We computed the mean nearest-neighbour distances of 11 crystals that contain phosphorus at the PBE level in the unnamed code, and the table gathers the values. Unlike the calculated values, the mean atomic mass comes from the formula rather than from the calculations.

| crystal | structure | mean atomic mass (u) | mean nearest-neighbour distance (Å) |
|---|---|---|---|
| Cu4P2O9 | P-1 | 31 | 1.68 |
| Al4As3P | Amm2 | 45 | 2.44 |
| Ga4P3N | P-43m | 48 | 2.18 |
| AlGaInP3 | Cm | 51 | 2.41 |
| Ce2TaPO8 | Cm | 52 | 1.90 |
| AlIn2P3 | Imm2 | 58 | 2.45 |
| Al3In3Sb2AsP3 | Aem2 | 70 | 2.52 |
| AlGa4Sb3P2 | Cm | 73 | 2.51 |
| GdPd2P2 | I4/mmm | 86 | 2.50 |
| In4SbAs2P | Cm | 95 | 2.65 |
| In3SbAsP | Cmc2_1 | 95 | 2.73 |

Crystals with a larger mean nearest-neighbour distance tend to have a higher mean atomic mass as well, though not necessarily without exceptions. One exception is given by Al4As3P and Ce2TaPO8: the mean nearest-neighbour distance is larger for Al4As3P (2.44 Å) than for Ce2TaPO8 (1.90 Å), while the mean atomic mass is lower for Al4As3P (45 u) than for Ce2TaPO8 (52 u). A second exception is Al3In3Sb2AsP3, which has a larger mean nearest-neighbour distance than GdPd2P2 (2.52 Å against 2.50 Å), yet its mean atomic mass is lower than that of GdPd2P2 (70 u against 86 u).